### Point defects in crystals that contain beryllium compared by maximum atomic spin moment and gap between filled and empty levels

Below are the maximum atomic spin moment and gap between filled and empty levels of 10 point defects in crystals that contain beryllium. Each value comes from a PBE calculation carried out in VASP.

| crystal | crystal structure | defect | max. spin moment of an atom (μB) | gap between filled and empty levels (eV) |
|---|---|---|---|---|
| KBe2BO3F2 | R32 | Si-doped, cell of 36 atoms | 0.2 | 1.756 |
| BeS | zinc blende | 3.7% As | 0.3 | 0.000 |
| Be2SiGeAs4 | I-4 | As vacancy, cell of 31 atoms | 0.1 | 0.000 |
| Zn3BeO4 | Cm | 16.7% Cu | 0.5 | 0.000 |
| BeBr2 | P3_121 | Au-doped, cell of 27 atoms | 0.3 | 0.172 |
| CsBe2BO3F2 | R32 | Be vacancy, cell of 35 atoms | 0.3 | 0.073 |
| ZnBeO2 | I-42d | Ag-doped, cell of 40 atoms | 0.3 | 0.227 |
| BeO | wurtzite | Be vacancy, +2.4% biaxial strain in the (0001) plane, cell of 35 atoms | 0.3 | 0.000 |
| ZnBeS2 | P3m1 | Be-on-S antisite (next to 3 Be and 1 Zn), −3% biaxial strain in the (0001) plane, cell of 36 atoms | 0.4 | 0.000 |
| MgBe3O4 | Cm | Be vacancy (site 3 of 3), cell of 31 atoms | 0.5 | 0.632 |

For these crystals, there is no evident connection between the gap between filled and empty levels and the maximum atomic spin moment.